Computed shear modulus, longitudinal speed of sound and maximum zone-centre phonon frequency without LO shift for crystals that contain cobalt

Below are the shear modulus, longitudinal speed of sound and maximum zone-centre phonon frequency without LO shift for 16 crystals that contain cobalt. I computed every value with SevenNet-l3i5 in SevenNet.

```
crystal,structure,shear modulus (GPa),longitudinal speed of sound (km/s),"max. phonon at Γ, no LO shift (cm⁻¹)"
NbMnInCo,F-43m,26.33,4.45,219.70
VCoSi,half-Heusler,41.05,6.99,357.78
CoNi2IrSi8,P2/m,24.70,5.54,368.67
Co5Ni,P2/m,73.72,5.10,276.50
NdCoNi2B4,Pm,74.34,6.14,660.47
CoNiB2,P2_1/m,87.36,7.53,687.18
CoNiCu,Imm2,85.41,6.04,263.09
Co2NiPd3Si3,Pm,51.73,5.48,424.06
MnCoPd3Pt3,P-4m2,75.01,4.58,222.19
ZnCoTe2,P-3m1,24.00,3.54,140.98
Ti2MnCo,P4/mmm,53.08,6.49,267.37
Co2NiAg,I4/mmm,65.18,5.37,264.91
Co2WTeO8,P2,52.16,5.47,776.42
Co2NiCuSn4,C2/m,19.81,4.13,236.57
Al4Co2NiIr,Pmm2,65.32,5.93,356.48
Co12W,Im-3,30.71,5.00,311.75
```

Where the maximum zone-centre phonon frequency without LO shift is higher, the longitudinal speed of sound is usually higher too. The rule is not strict. Co2WTeO8 and Ti2MnCo do not fit the trend: maximum zone-centre phonon frequency without LO shift 776.42 cm⁻¹ against 267.37 cm⁻¹, yet longitudinal speed of sound 5.47 km/s against 6.49 km/s, so the longitudinal speed of sound of Co2WTeO8 is lower. Co2WTeO8 has the highest maximum zone-centre phonon frequency without LO shift in the table (776.42 cm⁻¹), and ZnCoTe2 has the lowest maximum zone-centre phonon frequency without LO shift (140.98 cm⁻¹).